**Lattice parameter b and mean nearest-neighbour distance of crystals of space group Pmma**

We now look at 6 crystals of space group Pmma. Their lattice parameter b and mean nearest-neighbour distance, as given below, come from HSE06 calculations carried out in VASP.

<table>
<tr><th>crystal</th><th>b (Å)</th><th>mean nearest-neighbour distance (Å)</th></tr>
<tr><td>AgHgSI</td><td>4.6680</td><td>2.59</td></tr>
<tr><td>AgHgSCl</td><td>4.6322</td><td>2.50</td></tr>
<tr><td>SiSn</td><td>4.2480</td><td>2.52</td></tr>
<tr><td>KNaNb2O6</td><td>3.9555</td><td>2.13</td></tr>
<tr><td>ZrTiO4</td><td>3.8729</td><td>1.98</td></tr>
<tr><td>AlHgNO</td><td>3.2688</td><td>1.86</td></tr>
</table>

AgHgSI has the largest lattice parameter b of the table, 4.6680 Å. At the other end is AlHgNO, with 3.2688 Å. Crystals with a larger lattice parameter b mostly have a larger mean nearest-neighbour distance as well, although this is a tendency rather than a strict rule. Compare AgHgSCl with SiSn. Although the lattice parameter b of AgHgSCl (4.6322 Å) is larger than that of SiSn (4.2480 Å), the mean nearest-neighbour distance of AgHgSCl (2.50 Å) is smaller than that of SiSn (2.52 Å). If we separate out the 3 crystals that contain oxygen, their lattice parameter b averages 3.6991 Å. For the rest, the average is 4.5161 Å.